**Computed density, formation energy and volume per atom of crystals of three elements**

Below are the density, formation energy and volume per atom of 11 crystals of three elements. These were computed, not measured. We used LDA as run in GPAW. The mean atomic mass in the table followed directly from each formula.

```
crystal   structure  density (g/cm³)  mean atomic mass (u)  formation energy (eV/atom)  volume per atom (Å³)
YGaO3           R32              5.9                    41                      -2.946                11.710
CsInF3        Fm-3m              5.3                    61                      -2.663                19.065
MgZnO2         P3m1              4.5                    30                      -2.317                11.343
TaV2N3        P-6m2             10.0                    54                      -1.514                 8.987
Ta3SnS6    P6_3/mcm              7.1                    85                      -1.215                20.048
Sc3AgN        Pm-3m              5.3                    51                      -1.092                16.210
K2Pb2Se5       C2/c              6.1                    99                      -0.621                27.004
Al2SbP         R-3m              4.5                    52                      -0.190                18.916
ZnSnN2          R3m              6.8                    53                      -0.134                12.971
LiZnAl         P4mm              3.4                    33                      -0.006                16.002
Cu2RuMo      P4/mmm             10.7                    81                       0.281                12.598
```

Mean atomic mass and density tended to rise together. A higher mean atomic mass usually came with a higher density. Compare K2Pb2Se5 with TaV2N3. The mean atomic mass of K2Pb2Se5 was 99 u, that of TaV2N3 was 54 u. The density came to 6.1 g/cm³ and 10.0 g/cm³. So the density of K2Pb2Se5 was lower, against the tendency. K2Pb2Se5 was less dense than TaV2N3. This held even though its atoms were heavier. They occupied more space: 27.004 Å³ per atom compared with 8.987 Å³. With density equal to mean atomic mass over volume per atom, that was enough. TaV2N3 and ZnSnN2 had nearly the same mean atomic mass, 54 u and 53 u. Their density differed clearly: 10.0 g/cm³ against 6.8 g/cm³. Among the crystals that contain zinc, 3 in all, the density averaged 4.9 g/cm³. The remaining crystals averaged 6.9 g/cm³. Cu2RuMo had the highest density in the table, 10.7 g/cm³. LiZnAl had the lowest, 3.4 g/cm³. LDA usually gives volumes slightly smaller than measured. Densities therefore come out slightly too high.